## Distance to the site's neighbours, change in volume per atom and substitution energy of point defects in crystals that contain nitrogen

For 6 point defects in crystals that contain nitrogen we have calculated the distance to the site's neighbours, change in volume per atom and substitution energy with PBE+D3, using CP2K, and the results are collected in the following table.

| crystal | crystal structure | defect | mean distance to neighbours (Å) | change in volume (%) | substitution energy (eV) |
|---|---|---|---|---|---|
| KN3 | I4/mcm | C-doped, +1.5% biaxial strain in the (001) plane, cell of 32 atoms | 2.6448 | 1.779 | 1.872 |
| In4PN3 | P-43m | Ge-doped, cell of 32 atoms | 2.5084 | 1.103 | 2.199 |
| Ge3N4 | I-43d | C-doped, cell of 28 atoms | 1.9154 | 0.971 | 2.220 |
| Al2PN | R-3m | Si-doped, cell of 28 atoms | 2.4628 | 7.398 | 2.311 |
| Ge2SnN4 | Imma | C-doped, cell of 28 atoms | 2.0930 | 0.894 | 2.915 |
| MgGePb2N4 | I-4 | Ag-doped, cell of 32 atoms | 2.2648 | 1.147 | 3.206 |

As a broad tendency, the crystals with the larger change in volume per atom are also those with the larger distance to the site's neighbours, but the tendency admits exceptions. One departure from the rule is found in C-doped Ge3N4, whose change in volume per atom of 0.971 % is larger than the 0.894 % of C-doped Ge2SnN4, while its distance to the site's neighbours of 1.9154 Å is smaller than the 2.0930 Å of C-doped Ge2SnN4. Taking the 3 crystals that contain germanium on their own, we find a mean change in volume per atom of 1.004 %. For the remaining crystals the mean is 3.427 %. The largest change in volume per atom in the table belongs to Si-doped Al2PN (7.398 %), the smallest to C-doped Ge2SnN4 (0.894 %). The defects are neutral, and their energies are for atoms exchanged with the pure elements.